For 10 films with (100) faces I calculated the density of states near the Fermi level and work function with rev-vdW-DF2, using VASP 6.6.1, and collected the results below. All structures come from an earlier relaxation with PBE.

```
crystal       crystal structure    film  DOS within 0.2 eV of the Fermi level (states/eV per atom)  work function (eV)
Y2BiO2(100)              I4/mmm   9.7 Å                                                      0.203                3.24
Zn2Al5(100)                C2/m   9.4 Å                                                      0.437                4.18
WMo(100)                   Cmmm   9.5 Å                                                      1.028                4.33
TaAl3(100)               I4/mmm   7.7 Å                                                      0.538                4.55
TaNiSi2(100)             Pmn2_1   6.1 Å                                                      0.573                4.67
MnAlGe(100)              P4/nmm   9.7 Å                                                      0.569                4.75
WP2(100)                   C2/m  11.2 Å                                                      0.476                4.90
Pd2SiGe(100)             Pmn2_1   3.5 Å                                                      0.405                4.93
Pt2SiGe(100)             Pmn2_1   7.3 Å                                                      0.442                5.00
VO2(100)                 rutile  11.5 Å                                                      0.484                6.08
```

Density of states near the Fermi level and work function don't follow each other in any obvious way here. WP2(100) and VO2(100) have nearly the same density of states near the Fermi level (0.476 states/eV per atom and 0.484 states/eV per atom) but clearly different values of work function: 4.90 eV and 6.08 eV. Of all the crystals here, Y2BiO2(100) has the smallest work function, 3.24 eV, and VO2(100) the largest, 6.08 eV.